## Data on elastic constant C12, estimated Vickers hardness and transverse speed of sound for crystals that contain arsenic

Using UPET with PET-OMAD-S, we calculated the elastic constant C12, estimated Vickers hardness and transverse speed of sound of 10 crystals that contain arsenic, and the results are collected in the table.

<table>
<tr><th>crystal</th><th>structure</th><th>C12 (GPa)</th><th>estimated Vickers hardness (GPa)</th><th>transverse speed of sound (km/s)</th></tr>
<tr><td>BAs</td><td>zinc blende</td><td>78.9</td><td>16</td><td>4.54</td></tr>
<tr><td>In6AsPN4</td><td>P3m1</td><td>73.6</td><td>5</td><td>2.25</td></tr>
<tr><td>Al5InAsP5</td><td>R3</td><td>56.9</td><td>6</td><td>3.51</td></tr>
<tr><td>Al2AsP</td><td>P2_13</td><td>48.3</td><td>6</td><td>3.48</td></tr>
<tr><td>AlGa3SbAs3</td><td>P3m1</td><td>41.2</td><td>5</td><td>2.55</td></tr>
<tr><td>GaInAsP</td><td>P-4m2</td><td>27.3</td><td>5</td><td>2.55</td></tr>
<tr><td>AlIn2SbAs2</td><td>I-4m2</td><td>26.3</td><td>3</td><td>2.12</td></tr>
<tr><td>Ga3AlAs4</td><td>P-4m2</td><td>24.0</td><td>6</td><td>2.75</td></tr>
<tr><td>Al2SbAs</td><td>P-4m2</td><td>23.3</td><td>5</td><td>2.85</td></tr>
<tr><td>In2SbAs</td><td>P-4m2</td><td>19.8</td><td>3</td><td>1.96</td></tr>
</table>

Among all entries, BAs shows the highest transverse speed of sound (4.54 km/s) and In2SbAs the lowest (1.96 km/s). Sorting by transverse speed of sound shows a tendency: the higher the transverse speed of sound, the higher the estimated Vickers hardness, with some departures. For Al2SbAs (transverse speed of sound 2.85 km/s, estimated Vickers hardness 5 GPa) and Ga3AlAs4 (transverse speed of sound 2.75 km/s, estimated Vickers hardness 6 GPa), the tendency fails: the higher transverse speed of sound belongs to Al2SbAs, yet its estimated Vickers hardness is lower. Splitting the table, the 4 crystals that contain antimony average 2.37 km/s in transverse speed of sound, while the others average 3.18 km/s.